### Results of a calculation of effective hole mass and band gap for crystals that contain gallium

Collected here are the effective hole mass and band gap of 18 crystals that contain gallium. None of the values is taken from experiment, since each was obtained in an r2SCAN calculation with VASP 6.6.1. Before these calculations, the crystal structures had been relaxed with PBE.

```
crystal     structure  hole mass (mₑ)  band gap (eV)
Ga3AlAs4         Amm2           0.122          0.837
Al2Ga2As3N         C2           0.200          0.733
Al2Ga2As3P         Cm           0.201          1.301
Al2Ga2BP5         R3m           0.289          0.996
GaAgSeS            C2           0.353          0.903
AlGa4P4N           Cm           0.373          0.752
Ga4InN5           R3m           0.439          0.855
AlGa5N6          P31m           0.478          2.521
Al5Ga2InN8      P-42m           0.595          2.870
AlGaS3            R-3           0.652          1.954
Al2GaB2N5         R3m           0.654          3.400
Al2GaBN4         P3m1           0.663          3.691
GaAl3N4          P3m1           0.709          3.711
YAl2Ga3N6          Cm           1.162          2.407
YGaO3            P3m1           1.481          1.596
LuAlGa2O6          R3           2.144          3.959
Ga2InBiO6          R3           2.295          2.330
YGaO3             R3c           2.721          4.092
```

The effective hole mass of YGaO3 (R3c), 2.721 mₑ, is the largest in the set, whereas that of Ga3AlAs4, 0.122 mₑ, is the smallest. A general tendency emerges from the data, in that a larger effective hole mass is usually found in crystals with a larger band gap. Not all crystals follow the trend, as Al5Ga2InN8 and YGaO3 (P3m1) show. The band gap is larger for Al5Ga2InN8 (2.870 eV versus 1.596 eV), but the effective hole mass of Al5Ga2InN8, 0.595 mₑ, is smaller than that of YGaO3 (P3m1), 1.481 mₑ. The mean effective hole mass amounts to 2.160 mₑ among the 4 crystals that contain oxygen and to 0.492 mₑ among the remaining ones.